Here we turn to 14 tin-doped crystals. Their change in volume per atom, maximum gap near the Fermi level and distance to the site's neighbours, as listed in the table, come from calculations with PBEsol performed in VASP 6.6.1.

| crystal | crystal structure | defect | change in volume (%) | max. gap near the Fermi level (eV) | mean distance to neighbours (Å) |
|---|---|---|---|---|---|
| Al4Ga2AsP5 | Cm | Sn-doped, cell of 36 atoms | 1.0 | 1.317 | 2.537 |
| AlGa2Sb2As | Imm2 | Sn-doped, cell of 30 atoms | 2.1 | 0.225 | 2.778 |
| AlGa3In2N6 | Cm | Sn-doped, cell of 36 atoms | 0.6 | 0.994 | 2.085 |
| Y2ScInN4 | I-4m2 | Sn-doped, cell of 32 atoms | 0.0 | 0.789 | 2.321 |
| AlGa2AsP2 | I-4m2 | Sn-doped, cell of 30 atoms | 1.8 | 1.182 | 2.571 |
| Si2Ge | Cm | Sn-doped, cell of 36 atoms | 1.3 | 0.416 | 2.551 |
| Sc2Si2O7 | Fd-3m | Sn-doped, cell of 44 atoms | 1.3 | 2.058 | 2.096 |
| C | Ia-3 | Sn-doped, cell of 32 atoms | 9.4 | 1.523 | 1.961 |
| Al3In2AsP4 | R3m | Sn-doped, cell of 40 atoms | −0.1 | 1.142 | 2.529 |
| Pb3O4 | P4_2/mbc | Sn-doped, cell of 28 atoms | −1.5 | 1.213 | 2.099 |
| AlN | R3m | Sn-doped, +2.25% biaxial strain in the (111) plane, cell of 32 atoms | 0.9 | 2.959 | 2.073 |
| Sc2InN3 | Amm2 | Sn-doped, cell of 24 atoms | 0.1 | 0.829 | 2.163 |
| CaMg2Bi2 | P-3m1 | Sn-doped, cell of 30 atoms | −0.5 | 0.514 | 2.997 |
| Sc3Al2N5 | R-3m | Sn-doped, cell of 40 atoms | 1.8 | 0.503 | 2.172 |

The change in volume per atom ranges from −1.5 % for Sn-doped Pb3O4 to 9.4 % for Sn-doped C. Ordering the crystals by change in volume per atom does not bring any clear order into their values of distance to the site's neighbours.